Below are formation energy, minimum direct gap and volume per atom of 11 crystals that contain selenium, calculated with revPBE+D3(BJ) using SIESTA. Unlike the other columns, the mean atomic mass needs no calculation beyond the formula.

| crystal | structure | mean atomic mass (u) | formation energy (eV/atom) | minimum direct gap (eV) | volume per atom (Å³) |
|---|---|---|---|---|---|
| Cd3Se2S | I-4m2 | 88 | -0.5638 | 1.0 | 27.582 |
| SrMgTeSe | R3m | 80 | -1.5424 | 2.2 | 27.466 |
| CaMgTeSe | R3m | 68 | -1.5302 | 2.3 | 25.154 |
| Mg3Se2S | I-4m2 | 44 | -1.3207 | 3.0 | 24.858 |
| Zn3Se2S | I-4m2 | 64 | -0.6034 | 1.8 | 21.942 |
| CdSe | zinc blende | 96 | -0.5055 | 0.8 | 28.861 |
| BaMgTeSe | R3m | 92 | -1.5075 | 2.1 | 29.951 |
| In8Te2Se3S3 | P3m1 | 94 | -0.4835 | 0.2 | 29.014 |
| Mg4As2Se | P-6m2 | 47 | -0.4937 | 0.8 | 26.939 |
| Ga8Te2Se3S3 | P3m1 | 72 | -0.5726 | 0.4 | 24.193 |
| Al2SeS | P-3m1 | 41 | -0.7864 | 2.4 | 22.382 |

Crystals with a higher mean atomic mass mostly have a larger volume per atom as well. The trend does not hold for Ga8Te2Se3S3 and Mg4As2Se. Although the mean atomic mass of Ga8Te2Se3S3 is higher (72 u versus 47 u), its volume per atom is smaller (24.193 Å³ versus 26.939 Å³). CaMgTeSe 25.154 Å³, SrMgTeSe 27.466 Å³, BaMgTeSe 29.951 Å³: one element steps down its group, and the volume per atom goes up with each step. Of all entries, BaMgTeSe has the largest volume per atom (29.951 Å³) and Zn3Se2S the smallest (21.942 Å³). A mean volume per atom of 24.995 Å³ holds for the 6 crystals that contain sulfur, against 27.674 Å³ for the rest.